**Band gap and effective hole mass in crystals of space group Fm-3m, calculated values**

The band gap and effective hole mass shown for these 7 crystals of space group Fm-3m come from PBE calculations run in CP2K. Structural relaxation preceded these calculations and used PBEsol.

```
crystal    band gap (eV)  hole mass (mₑ)
HfSnPb2O6            2.6            0.51
LaYGa2O6             2.9            0.79
Ca6HfO8              4.2            1.23
Ba2YNbO6             3.0            1.31
ZrSn2PbO6            1.7            0.45
Sr2HfSnO6            4.1            1.22
Cs3Sb                1.0            0.65
```

The largest band gap is found for Ca6HfO8 and the smallest for Cs3Sb, with 4.2 eV and 1.0 eV. The effective hole mass and the band gap mostly rise together across the table. Compared with Ca6HfO8, Ba2YNbO6 has the larger effective hole mass (1.31 mₑ against 1.23 mₑ) and still the smaller band gap (3.0 eV against 4.2 eV). A mean band gap of 3.6 eV holds for the 3 crystals that contain hafnium, and one of 2.1 eV for the others.

Calculations of this kind do not show whether all of these crystals can be made, and some exist only on paper.